Calculated values of mean nearest-neighbour distance, minimum optical phonon frequency and bulk modulus for crystals of three elements

All values in the table below are results of calculations with SevenNet-l3i5 in SevenNet. They give the mean nearest-neighbour distance, minimum optical phonon frequency and bulk modulus of 16 crystals of three elements.

```
crystal                mean nearest-neighbour distance (Å)  min. optical phonon at Γ (cm⁻¹)  bulk modulus (GPa)
Cs4TlF5 (C2/m)                                       2.941                              -50                  21
AlGaAu (half-Heusler)                                2.655                              120                  84
Cu5AuSn2 (Pmm2)                                      2.666                               51                 101
In6AsN5 (P31m)                                       2.230                               68                 102
NiAg2Sn (Pmm2)                                       2.802                               56                 109
CuBi2O6 (P4_2/mnm)                                   2.074                               46                 121
GaBiO3 (P6_3/mmc)                                    2.038                               52                 149
Mg3Al2O6 (R3m)                                       1.936                               84                 155
Ni2SiGe (Pmn2_1)                                     2.328                              116                 158
YScN2 (C2/m)                                         2.315                              139                 174
Nb2CuPt (P4/mmm)                                     2.641                              102                 177
Ir6GePb (P-6m2)                                      2.728                              -42                 179
HfTiC2 (P3m1)                                        2.176                              207                 184
CdAl2O4 (Imma)                                       1.903                               31                 187
TaAgRu2 (Heusler)                                    2.747                               69                 232
Ti7CrN8 (P-3m1)                                      2.129                               40                 274
```

The minimum optical phonon frequency gives no reliable indication of the mean nearest-neighbour distance in this set.

A negative entry in the table is to be read as an imaginary frequency. It follows that the corresponding structure does not represent a stable form.